Minimum direct gap, effective electron mass, volume per atom and density of crystals that contain oxygen

We calculated the minimum direct gap, effective electron mass, volume per atom and density of 6 crystals that contain oxygen with PBE in Quantum ESPRESSO 7.5. The results are collected in the table below.

```
crystal	structure	minimum direct gap (eV)	electron mass (mₑ)	volume per atom (Å³)	density (g/cm³)
TaO2F	P4_2/mmc	2.5	0.568	15.359	6.3
Si2SnO6	C222	3.2	0.635	16.537	3.0
NbBiH2O6	R-3	1.2	0.861	9.819	6.8
ZrSiN2O	Cm	2.8	1.268	14.576	3.7
Ti2AgSbO6	R3	2.6	1.316	13.704	5.1
Y2ScNbO7	Cm	4.3	3.330	16.061	4.0
```

In general, the minimum direct gap is smaller where the density is higher, although there are exceptions. Compare Y2ScNbO7 and Si2SnO6. Y2ScNbO7 has the higher density, 4.0 g/cm³ against 3.0 g/cm³. Its minimum direct gap, however, is larger: 4.3 eV against 3.2 eV. The largest minimum direct gap in the table belongs to Y2ScNbO7 (4.3 eV), and the smallest to NbBiH2O6 (1.2 eV).